**A table of band gap, mean nearest-neighbour distance and density for crystals that contain lithium**

Using RPBE in Quantum ESPRESSO, we calculated the band gap, mean nearest-neighbour distance and density of 6 crystals that contain lithium, and the results are listed below. Mean atomic mass needs no calculation of the crystal. It is fixed by the formula.

\begin{tabular}{lrrrrr}
\hline
crystal & structure & mean atomic mass (u) & band gap (eV) & mean nearest-neighbour distance (Å) & density (g/cm³) \\
\hline
Li2TaSbO6 & P4/m & 41.3 & 1.600 & 2.07 & 5.84 \\
LiTaO3 & R3c & 47.2 & 3.774 & 1.96 & 7.05 \\
LiAlSe2 & I-42d & 48.0 & 2.983 & 2.48 & 3.24 \\
Li2IBr & P4/mmm & 55.2 & 4.410 & 2.94 & 3.55 \\
Li2TaNbO6 & P4/m & 38.4 & 2.098 & 2.07 & 5.42 \\
Li2AgSn & Heusler & 60.1 & 0.000 & 2.87 & 5.48 \\
\hline
\end{tabular}

For mean nearest-neighbour distance, the extremes are Li2IBr (2.94 Å), with the largest value, and LiTaO3 (1.96 Å), with the smallest value. In most cases, the crystals with a higher mean atomic mass also show a larger mean nearest-neighbour distance. Exceptions exist. For LiTaO3, the mean atomic mass is 47.2 u and the mean nearest-neighbour distance 1.96 Å, for Li2TaNbO6 they are 38.4 u and 2.07 Å, so the mean atomic mass of LiTaO3 is higher while its mean nearest-neighbour distance is smaller. Expect the RPBE band gaps to be on the small side compared with measured values.